# Lattice parameter a, minimum optical phonon frequency and effective hole mass across crystals of space group P-43m that contain selenium

Table of lattice parameter a, minimum optical phonon frequency and effective hole mass for 7 crystals of space group P-43m that contain selenium. The calculations were done in GPAW with PBEsol.

```
crystal	a (Å)	min. optical phonon at Γ (cm⁻¹)	hole mass (mₑ)
TaCu3Se4	5.6086	73.3	0.59
NbCu3Se4	5.6004	75.1	0.58
VCu3Se4	5.5256	73.3	0.56
Mg3Ag2Se4	6.0673	39.8	0.20
Zn4TeSe3	5.7424	62.6	0.20
Cd4Se3S	6.0084	42.5	0.16
Cd4TeSe3	6.1730	38.5	0.12
```

- The effective hole mass of TaCu3Se4 is largest in the table at 0.59 mₑ, while that of Cd4TeSe3 is smallest at 0.12 mₑ.
- Minimum optical phonon frequency and effective hole mass tend to go up together here: where the minimum optical phonon frequency is higher, the effective hole mass is mostly larger as well.
- NbCu3Se4 and TaCu3Se4 don't fit this. The minimum optical phonon frequency of NbCu3Se4 is higher (75.1 cm⁻¹ vs. 73.3 cm⁻¹), but its effective hole mass of 0.58 mₑ is smaller than the 0.59 mₑ of TaCu3Se4.
- Where only one element changes down a group, the effective hole mass goes up every time: VCu3Se4 0.56 mₑ, NbCu3Se4 0.58 mₑ, TaCu3Se4 0.59 mₑ.
- Mean effective hole mass: 0.58 mₑ for the 3 crystals that contain copper, 0.17 mₑ for all others.